# Point defects in crystals that contain molybdenum: change in volume per atom, density of states near the Fermi level and distance to the site's neighbours

This table gives calculated values of the change in volume per atom, density of states near the Fermi level and distance to the site's neighbours for 10 point defects in crystals that contain molybdenum. The calculations used LDA as implemented in VASP.

```
crystal     crystal structure                      defect  change in volume (%)  DOS within 0.4 eV of the Fermi level (states/eV per atom)  mean distance to neighbours (Å)
Ti3Mo3C2N4               P3m1                       25% O                 −0.30                                                        0.5                           2.1468
WMo3N4                  P-3m1                     6.25% O                  0.29                                                        0.4                           2.1989
WMoC2                   P-3m1                      25% In                  3.19                                                        0.3                           2.3055
Ru5Mo                   P-6m2                      20% Co                 −3.44                                                        1.0                           2.5861
Al6CuIrMo                I4mm  Au-doped, cell of 36 atoms                  1.23                                                        0.4                           2.5891
Cu2RhMo                 P-6m2                      25% Mn                 −2.68                                                        0.9                           2.6011
TaMoSi3Ge                P4mm                    8.33% Zn                  0.58                                                        0.3                           2.6513
TaMo4                    I4/m  Hf-doped, cell of 25 atoms                  0.47                                                        0.5                           2.7629
Nb5MoN6                 P-6m2                      20% Bi                 13.00                                                        0.4                           2.7806
Al10WMo                  P312  Pb-doped, cell of 36 atoms                  2.05                                                        0.2                           2.8544
```

The density of states near the Fermi level ranges from 0.2 states/eV per atom for Pb-doped Al10WMo to 1.0 states/eV per atom for Ru5Mo with 20% Co. Crystals with a larger change in volume per atom tend to have a lower density of states near the Fermi level. The trend does not hold everywhere. Compared with TaMoSi3Ge with 8.33% Zn, Nb5MoN6 with 20% Bi has a larger change in volume per atom (13.00 % against 0.58 %), but its density of states near the Fermi level is higher (0.4 states/eV per atom against 0.3 states/eV per atom). Of the crystals listed, 3 contain tungsten. Their mean density of states near the Fermi level is 0.3 states/eV per atom, while that of the others is 0.6 states/eV per atom.